## Computed shear modulus, elastic constant C44, density and Poisson's ratio for crystals of three elements

The table lists the calculated shear modulus, elastic constant C44, density and Poisson's ratio of 12 crystals of three elements, obtained at the PET-OMAD-S level with UPET.

```
crystal,structure,shear modulus (GPa),C44 (GPa),density (g/cm³),Poisson's ratio
NbV3C4,Pm-3m,172.21,144.54,6.5,0.258
In2CdTe4,I-4,13.63,19.52,5.9,0.267
PbTiO3,cubic perovskite,91.62,93.35,8.4,0.278
LuPdSb,half-Heusler,40.64,39.64,10.0,0.304
NiBiO3,R3c,48.58,50.69,9.4,0.345
Li2InRh,F-43m,25.35,46.33,6.4,0.354
LiTiAg2,Heusler,27.69,45.24,7.1,0.356
Ti2ZnN2,P4mm,30.17,12.26,4.3,0.369
CdHgS2,P6_3mc,15.28,12.62,6.3,0.382
LuCuS2,P3m1,19.70,10.00,6.7,0.384
TiNi2Sn,Heusler,39.71,73.26,8.6,0.385
LiLuCu2,Heusler,5.81,6.95,7.9,0.458
```

- Crystals with a higher elastic constant C44 mostly had a higher shear modulus as well.
- A counterexample came from In2CdTe4 and Ti2ZnN2: with 19.52 GPa the elastic constant C44 of In2CdTe4 was higher than the 12.26 GPa of Ti2ZnN2, but its shear modulus of 13.63 GPa was lower than 30.17 GPa.
- The elastic constant C44 ranged from 6.95 GPa for LiLuCu2 to 144.54 GPa for NbV3C4.